Table of shear modulus and Fermi velocity for 10 crystals of two elements. The calculations were done in the unnamed plane-wave code with HSE06.

```
crystal     structure  shear modulus (GPa)  mean Fermi velocity (×10⁵ m/s)
CeS         rock salt                54.02                             2.2
ThBi        CsCl type                29.52                             4.7
WMo         CsCl type               157.95                             6.6
TaAs        rock salt                61.01                             7.3
Al2Co    antifluorite                52.04                             7.4
LaS         rock salt                42.57                             8.7
PtSb        NiAs type                29.93                             9.0
NbMo        CsCl type                63.63                             9.5
CoSi2        fluorite                71.54                             9.8
RhSn2        fluorite                34.44                             9.9
```

Of all crystals in the table, WMo has the highest shear modulus (157.95 GPa) and ThBi the lowest shear modulus (29.52 GPa). Sorting by Fermi velocity leaves the shear modulus column without any clear trend. The 3 crystals that belong to the CsCl type have a mean shear modulus of 83.70 GPa. For the others the mean is 49.36 GPa.